## Results for crystals of space group Pmmm: band gap, lattice parameter c and lattice parameter b

The values in this table were calculated, not taken from elsewhere: band gap, lattice parameter c and lattice parameter b for 7 crystals of space group Pmmm, from PW91 runs in VASP 6.6.1.

| crystal | band gap (eV) | c (Å) | b (Å) |
|---|---|---|---|
| SrCaTiSnO6 | 2.8 | 5.656 | 5.64 |
| SrTiSnPbO6 | 2.5 | 5.704 | 5.69 |
| BaSrTiSnO6 | 2.4 | 5.754 | 5.73 |
| ZrHf2SiO8 | 2.0 | 6.771 | 6.65 |
| CsGeI2Br | 1.6 | 8.191 | 5.53 |
| ZrHfSiGeO8 | 1.3 | 6.685 | 6.56 |
| ZrSiGe2O8 | 1.2 | 6.496 | 6.49 |

In terms of band gap, SrCaTiSnO6 was at the top with 2.8 eV and ZrSiGe2O8 at the bottom with 1.2 eV. There was a general tendency for a larger band gap to go with a smaller lattice parameter c. This did not hold for ZrHf2SiO8 compared with ZrSiGe2O8. With a larger band gap of 2.0 eV against 1.2 eV, ZrHf2SiO8 still had a larger lattice parameter c, 6.771 Å against 6.496 Å. For the 3 crystals that contain germanium, the band gap averaged 1.4 eV, compared with 2.4 eV for the remaining ones. Measured band gaps are usually larger than those calculated with PW91.